We ran PET-OMat-S calculations in UPET for 12 crystals that contain scandium. The table shows the resulting elastic constant C13, elastic constant C44, minimum optical phonon frequency and shear modulus.

| crystal | structure | C13 (GPa) | C44 (GPa) | min. optical phonon at Γ (cm⁻¹) | shear modulus (GPa) |
|---|---|---|---|---|---|
| ScInPN | P3m1 | 60 | 23 | 90.59 | 29.4 |
| ScVPb2O6 | P4/mmm | 87 | 26 | −411.54 | 51.9 |
| ScAuP | P-62m | 86 | 40 | 41.43 | 22.3 |
| Sc4Te3 | R-3m | 50 | 40 | 61.28 | 26.4 |
| Sc2Ni2SnSe | R3m | 55 | 47 | 97.33 | 48.1 |
| Sc2BiP | P6_3/mmc | 53 | 51 | 50.22 | 30.5 |
| Sc6SiSnB | P-6 | 60 | 59 | 81.34 | 43.5 |
| YSc2Ga2N5 | R3m | 83 | 60 | 62.09 | 62.1 |
| Sc2AlGa2N5 | R3m | 83 | 88 | 84.59 | 106.4 |
| Sc3AlInN5 | R3m | 90 | 98 | 94.87 | 114.1 |
| YScIn2N4 | P4mm | 122 | 117 | 92.68 | 100.7 |
| Sc2AlN3 | I4/mmm | 123 | 174 | 42.32 | 153.2 |

In this table, shear modulus and elastic constant C13 tend to rise together. An example against the trend: Sc2Ni2SnSe has a shear modulus of 48.1 GPa, ScAuP one of 22.3 GPa. The elastic constant C13 of Sc2Ni2SnSe is 55 GPa, which is lower than 86 GPa for ScAuP. Another exception is Sc2AlGa2N5 compared with ScVPb2O6. The higher shear modulus belongs to Sc2AlGa2N5, with 106.4 GPa versus 51.9 GPa for ScVPb2O6. The elastic constant C13 of Sc2AlGa2N5 is still lower, at 83 GPa versus 87 GPa for ScVPb2O6. Averaged over the 6 crystals that contain nitrogen, the elastic constant C13 is 94 GPa. For the rest it is 65 GPa.

The table follows the usual convention of writing imaginary phonon frequencies as negative values. A structure with such a frequency is not stable in this form.